### Table: work function and mean nearest-neighbour distance of films with (11-20) faces

The table below lists the work function and mean nearest-neighbour distance of 20 films with (11-20) faces, all calculated with PBE in VASP.

| crystal | crystal structure | film | work function (eV) | mean nearest-neighbour distance (Å) |
|---|---|---|---|---|
| CaMg(11-20) | R-3m | 14.8 Å | 2.7 | 3.39 |
| Ti(11-20) | hcp | 5.9 Å | 3.2 | 2.73 |
| HfGa(11-20) | WC type | 9.4 Å | 3.2 | 2.84 |
| NaCoO2(11-20) | R-3m | 7.3 Å | 3.4 | 2.00 |
| ZrHfCN(11-20) | P3m1 | 9.6 Å | 3.5 | 2.20 |
| HfWC(11-20) | P3m1 | 4.7 Å | 3.5 | 2.10 |
| TiMoC(11-20) | P3m1 | 4.5 Å | 3.5 | 2.04 |
| TlBi2(11-20) | P6/mmm | 5.8 Å | 3.7 | 3.22 |
| VNiF(11-20) | R3m | 6.6 Å | 3.9 | 2.13 |
| Mg2Al3In(11-20) | – | 9 Å, In at the surface | 4.0 | 2.87 |
| Mo2N(11-20) | R-3m | 7.3 Å | 4.1 | 2.06 |
| FeCo(11-20) | WC type | 8.7 Å | 4.1 | 2.42 |
| NbMoN2(11-20) | P-6m2 | 8.9 Å | 4.1 | 2.10 |
| AlCu(11-20) | R-3m | 9.7 Å | 4.3 | 2.56 |
| MoN(11-20) | – | 7 Å, Mo at the surface | 4.3 | 2.12 |
| Re(11-20) | hcp | 8.3 Å | 4.4 | 2.56 |
| AgAu(11-20) | WC type | 4.4 Å | 4.9 | 2.85 |
| Ni2PtSi6(11-20) | P-3m1 | 5.9 Å | 4.9 | 2.34 |
| CoNiAs2(11-20) | P-3m1 | 9.0 Å | 5.0 | 2.33 |
| CuPt(11-20) | R-3m | 5.5 Å | 5.1 | 2.60 |

- The largest work function in the table was found for CuPt(11-20), at 5.1 eV. The smallest work function was that of CaMg(11-20), at 2.7 eV.
- Across these crystals, the mean nearest-neighbour distance showed no clear dependence on the work function.
- The 3 crystals that contain nickel had a mean work function of 4.6 eV. The others had a mean of 3.9 eV.